# Table of density and mean nearest-neighbour distance for crystals that contain tellurium

The table below lists the density and mean nearest-neighbour distance of 13 crystals that contain tellurium, calculated with PBEsol in VASP. Note on the columns: the mean atomic mass is obtained from the formula, not from the calculations.

| crystal | mean atomic mass (u) | density (g/cm³) | mean nearest-neighbour distance (Å) |
|---|---|---|---|
| Ni6SbTe2 (I4mm) | 81 | 9.1 | 2.52 |
| Hg4TeSe3 (P-43m) | 146 | 8.0 | 2.69 |
| ZnTe (NiAs type) | 96 | 7.0 | 2.84 |
| MgCoTe4 (P2_1/c) | 99 | 6.8 | 2.61 |
| CuTe (P6_3mc) | 96 | 6.6 | 2.50 |
| Zn4Te2SeS (C2/m) | 78 | 6.6 | 2.62 |
| Cd6TeSe2S3 (P2/m) | 88 | 6.6 | 2.68 |
| Ge2TeSe (R-3m) | 88 | 6.2 | 2.84 |
| In2TeS (Ima2) | 97 | 5.8 | 2.80 |
| Ba2TeS5 (Cmm2) | 70 | 4.7 | 2.51 |
| Ga4Te2SeS3 (Cm) | 71 | 4.6 | 2.36 |
| ScAlTeC (R3m) | 53 | 4.1 | 2.17 |
| NaAlTe2 (I-42d) | 76 | 3.8 | 2.74 |

As a rule, though not without exception, a crystal with a higher mean atomic mass also has a higher density. An exception: In2TeS has a higher mean atomic mass than Ni6SbTe2 (97 u and 81 u), but the density of In2TeS, 5.8 g/cm³, is lower than that of Ni6SbTe2, 9.1 g/cm³. In2TeS is less dense than Ni6SbTe2 even though its atoms are heavier. The reason is the volume per atom, 27.716 Å³ for In2TeS and 14.819 Å³ for Ni6SbTe2. Since density is mass over volume per atom, the larger volume decides the comparison.